Computed distance to the site's neighbours and maximum gap near the Fermi level for a set of point defects in crystals that contain selenium

I calculated the distance to the site's neighbours and maximum gap near the Fermi level of 12 point defects in crystals that contain selenium with r2SCAN+D4, using the unnamed code, and the values are collected below.

| crystal | crystal structure | defect | mean distance to neighbours (Å) | max. gap near the Fermi level (eV) |
|---|---|---|---|---|
| SiSe2 | Ibam | Sb-doped, cell of 48 atoms | 2.62 | 1.200 |
| MgZn4Te2Se3 | Cm | 6.67% As | 2.39 | 1.811 |
| Ga2TeSe2 | I4_1md | Sb-doped, cell of 30 atoms | 2.63 | 0.767 |
| Zn5CdTe3Se3 | P3m1 | Bi-doped, cell of 36 atoms | 2.64 | 0.790 |
| Ga2TeSe | R3m | Cl-doped, −0.5% biaxial strain in the (0001) plane, cell of 28 atoms | 2.61 | 0.928 |
| GaSe | P-6m2 | Ag-doped, cell of 32 atoms | 2.52 | 0.777 |
| Sr5TeSe4 | I4/m | Sb-doped, cell of 40 atoms | 3.29 | 1.392 |
| BiSeO | I4/mmm | S-doped, cell of 30 atoms | 2.22 | 0.702 |
| InCuSiSe4 | I-4 | Ga-doped, cell of 35 atoms | 2.41 | 1.487 |
| InCuSe2 | I-42d | 10% As | 2.63 | 0.429 |
| BaAl2Se2S2 | Cccm | P-doped, cell of 28 atoms | 2.35 | 2.265 |
| ZnCu2SiSe4 | Pmn2_1 | 12.5% Cd | 2.63 | 0.954 |

The largest distance to the site's neighbours I found is that of Sb-doped Sr5TeSe4 (3.29 Å). The smallest distance to the site's neighbours is that of S-doped BiSeO (2.22 Å). Knowing the distance to the site's neighbours of a crystal here says little about its maximum gap near the Fermi level. With a distance to the site's neighbours of 2.62 Å for Sb-doped SiSe2 and 2.63 Å for InCuSe2 with 10% As, the two are close, yet the maximum gap near the Fermi level differs clearly: 1.200 eV against 0.429 eV.